# Crystals of space group Pmmm: Poisson's ratio and maximum zone-centre phonon frequency without LO shift

For 10 crystals of space group Pmmm I computed the Poisson's ratio and maximum zone-centre phonon frequency without LO shift using SevenNet-0 as implemented in SevenNet. The values are collected below.

```
crystal      Poisson's ratio  max. phonon at Γ, no LO shift (cm⁻¹)
SiGe2SnO8               0.28                                 866.1
Zr2SiSnO8               0.32                                 804.4
Fe2CoPt                 0.34                                 278.3
MnNi5PdPt               0.35                                 259.6
TaNbO4                  0.36                                 608.5
Co2NiPt                 0.36                                 253.8
MnCoNi5Au               0.37                                 247.2
FeNiAuPt                0.38                                 166.9
InCuAgIr                0.40                                 184.3
Cu2AuPd6Sn3             0.42                                 158.7
```

Where the Poisson's ratio is higher, the maximum zone-centre phonon frequency without LO shift tends to be lower, with some exceptions. TaNbO4 does not fit this: its Poisson's ratio is higher than that of MnNi5PdPt (0.36 against 0.35), yet its maximum zone-centre phonon frequency without LO shift is higher (608.5 cm⁻¹ against 259.6 cm⁻¹). SiGe2SnO8 has the highest maximum zone-centre phonon frequency without LO shift in the table, 866.1 cm⁻¹, and Cu2AuPd6Sn3 the lowest, 158.7 cm⁻¹. The 3 crystals that contain oxygen have a mean maximum zone-centre phonon frequency without LO shift of 759.7 cm⁻¹, the others one of 221.3 cm⁻¹.